Calculated work function and density of states near the Fermi level for single layers that contain sulfur

Here, 13 single layers that contain sulfur are listed with their work function and density of states near the Fermi level. Each value was computed with r2SCAN in VASP. The atomic positions and cells were relaxed with PBE beforehand.

```
crystal    work function (eV)  DOS within 0.2 eV of the Fermi level (states/eV per atom)
TiNbWS6                   6.1                                                      0.445
ZrTiTaS6                  5.5                                                      0.439
HfVSe3S                   5.8                                                      0.258
ReSnSe2S2                 5.5                                                      0.208
ZrTiVS6                   6.1                                                      0.342
ReSeS                     4.6                                                      0.295
ZrTiMoS6                  5.9                                                      0.307
NbSn3S8                   6.0                                                      0.355
ReWS4                     4.4                                                      0.515
NbWMoS6                   6.0                                                      0.319
ReMoS4                    4.6                                                      0.523
SnTeS                     5.3                                                      0.196
ZrNbWS6                   6.1                                                      0.433
```

There is no obvious pattern linking the work function to the density of states near the Fermi level in these data. I split the table into two groups. The 4 crystals that contain rhenium have a mean work function of 4.8 eV. For the rest, the mean is 5.9 eV.